Distance to the site's neighbours and maximum gap near the Fermi level in point defects in crystals that contain selenium, calculated values

Calculated data: distance to the site's neighbours and maximum gap near the Fermi level of 11 point defects in crystals that contain selenium. Method: PBE. Program: unnamed code.

| crystal | crystal structure | defect | mean distance to neighbours (Å) | max. gap near the Fermi level (eV) |
|---|---|---|---|---|
| MgCdSe2 | P3m1 | Sb-doped, cell of 36 atoms | 2.7888 | 0.732 |
| ZnCdSeS | P3m1 | Cu-doped, cell of 36 atoms | 2.4091 | 0.605 |
| NbAu3Se3S | R3m | Ta-doped, cell of 32 atoms | 2.4739 | 0.398 |
| Mg3Cd3Se5S | P3m1 | Cl-doped, cell of 48 atoms | 2.8180 | 1.160 |
| AlInHgSe2S2 | C2 | Sb-doped, cell of 35 atoms | 2.7530 | 1.401 |
| Pb5Se3S2 | C2/m | 11.1% Cl | 3.2127 | 0.425 |
| ZrCdSeC | P3m1 | Hf-doped, cell of 36 atoms | 1.9787 | 0.917 |
| Sc4Se2SO3 | C2 | As-doped, cell of 40 atoms | 2.6875 | 0.398 |
| Zn2CdSe3 | P3m1 | Ga-doped, cell of 36 atoms | 2.5766 | 0.508 |
| WSeS | – | Cl-doped, sheet, cell of 36 atoms | 2.5236 | 1.549 |
| MgZnSe2 | P3m1 | 5.56% Ga | 2.5223 | 1.471 |

The maximum gap near the Fermi level does not follow the distance to the site's neighbours in any clear way in these data. The distance to the site's neighbours is almost equal for Ta-doped NbAu3Se3S (2.4739 Å) and MgZnSe2 with 5.56% Ga (2.5223 Å). The maximum gap near the Fermi level is not: 0.398 eV against 1.471 eV.